**Calculated gap between filled and empty levels and distance to the site's neighbours of tin-doped crystals**

This table gives the gap between filled and empty levels and distance to the site's neighbours of 10 tin-doped crystals. The figures were calculated, using HSE06 within VASP 6.6.1.

```
crystal	crystal structure	defect	gap between filled and empty levels (eV)	mean distance to neighbours (Å)
SiC	R3m	Sn-doped, cell of 40 atoms	2.709	2.066
YGaO3	P6_3cm	Sn-doped, cell of 30 atoms	0.000	2.116
B	R-3m	Sn-doped, cell of 48 atoms	0.000	2.141
SiS2	I-42d	Sn-doped, cell of 48 atoms	3.998	2.394
AlAs	zinc blende	Sn-doped, cell of 54 atoms	0.000	2.611
ZnS	P6_3mc	Sn-doped, cell of 32 atoms	1.553	2.694
AlCdAsSe	R3m	Sn-doped, cell of 28 atoms	0.000	2.716
MgSe	zinc blende	Sn-doped, cell of 54 atoms	1.862	2.850
CdTe	wurtzite	Sn-doped, cell of 36 atoms	1.052	3.062
MgTe	wurtzite	Sn-doped, cell of 48 atoms	2.179	3.065
```

The distance to the site's neighbours and the gap between filled and empty levels show no obvious connection across these crystals.